### Net spin moment per atom and volume per atom calculated for crystals that contain tantalum

The following table gives the net spin moment per atom and volume per atom of 7 crystals that contain tantalum, as calculated in VASP with PBEsol. The mean atomic mass column follows from the chemical formula and does not depend on the calculations.

| crystal | structure | net moment per atom (μB) | volume per atom (Å³) | mean atomic mass (u) |
|---|---|---|---|---|
| PrTaTe | P4/nmm | 0.752 | 23.348 | 149.8 |
| TiTaNbVO8 | Pmm2 | 0.208 | 17.831 | 41.7 |
| TaVP2 | P4/mmm | 0.212 | 14.918 | 73.5 |
| TaMnGa2 | Cmmm | 0.661 | 14.617 | 93.8 |
| Ta5Co11 | P4mm | 0.209 | 12.158 | 97.1 |
| TaNb2VO8 | C222 | 0.181 | 12.028 | 45.5 |
| NaLiTa3MnO8 | R3m | 0.146 | 11.946 | 54.0 |

The largest volume per atom in the table belongs to PrTaTe (23.348 Å³), and the smallest belongs to NaLiTa3MnO8 (11.946 Å³). The net spin moment per atom and the volume per atom mostly move in the same direction. A crystal with a larger net spin moment per atom usually also has a larger volume per atom.

Comparing TaMnGa2 with TiTaNbVO8 shows an exception. The net spin moment per atom of TaMnGa2 is larger (0.661 μB against 0.208 μB), while its volume per atom is smaller (14.617 Å³ against 17.831 Å³). The net spin moment per atom of TiTaNbVO8 (0.208 μB) is close to that of Ta5Co11 (0.209 μB), but the volume per atom is clearly different, at 17.831 Å³ against 12.158 Å³.